Minimum direct gap, volume per atom and density for a set of crystals with the cubic perovskite structure

The table below lists the minimum direct gap, volume per atom and density of 16 crystals with the cubic perovskite structure, as calculated with LAK in VASP 6.6.1. Unlike the other columns, the mean atomic mass is not calculated but obtained from the formula of each crystal.

| crystal | mean atomic mass (u) | minimum direct gap (eV) | volume per atom (Å³) | density (g/cm³) |
|---|---|---|---|---|
| SrHfS3 | 72.46 | 1.9 | 24.764 | 4.86 |
| HfGeO3 | 59.82 | 2.3 | 13.802 | 7.20 |
| ZrSnO3 | 51.59 | 2.3 | 14.708 | 5.82 |
| CsPbBr3 | 115.96 | 2.4 | 42.625 | 4.52 |
| CsBaH3 | 54.65 | 2.6 | 27.990 | 3.24 |
| TiGeO3 | 33.70 | 2.6 | 11.870 | 4.71 |
| AlBiO3 | 56.79 | 2.7 | 10.818 | 8.72 |
| CsPbCl3 | 89.29 | 2.8 | 36.912 | 4.02 |
| GeSnO3 | 47.87 | 2.8 | 13.313 | 5.97 |
| HfPbO3 | 86.74 | 3.1 | 14.258 | 10.10 |
| CsCdCl3 | 70.33 | 3.3 | 29.742 | 3.93 |
| CsSrH3 | 44.71 | 3.3 | 23.148 | 3.21 |
| NaCdCl3 | 48.35 | 3.7 | 28.450 | 2.82 |
| CsCaH3 | 35.20 | 3.8 | 19.567 | 2.99 |
| BaZrO3 | 55.31 | 4.1 | 15.243 | 6.03 |
| CsMgF3 | 42.84 | 8.0 | 14.783 | 4.81 |

The density and the volume per atom tend to move in opposite directions: where the density is higher, the volume per atom is mostly smaller. The tendency does not hold in every case. Compare CsPbBr3 and CsCaH3: the former has the higher density (4.52 g/cm³ against 2.99 g/cm³), but its volume per atom is larger (42.625 Å³ against 19.567 Å³). Density is the mean atomic mass divided by the volume per atom. For CsPbBr3 the volume per atom is larger than for CsCaH3, but the mean atomic mass is also larger, 115.96 u against 35.20 u, and by enough to make CsPbBr3 the denser crystal. A second exception is found in BaZrO3 and TiGeO3: BaZrO3 has the higher density (6.03 g/cm³ against 4.71 g/cm³), yet its volume per atom of 15.243 Å³ is larger than that of TiGeO3, which is 11.870 Å³. Although the volume per atom of BaZrO3 exceeds that of TiGeO3, BaZrO3 has the higher density. This follows from the mean atomic mass, which is 55.31 u for BaZrO3 and only 33.70 u for TiGeO3. Density being mean atomic mass over volume per atom, the heavier atoms more than offset the larger volume.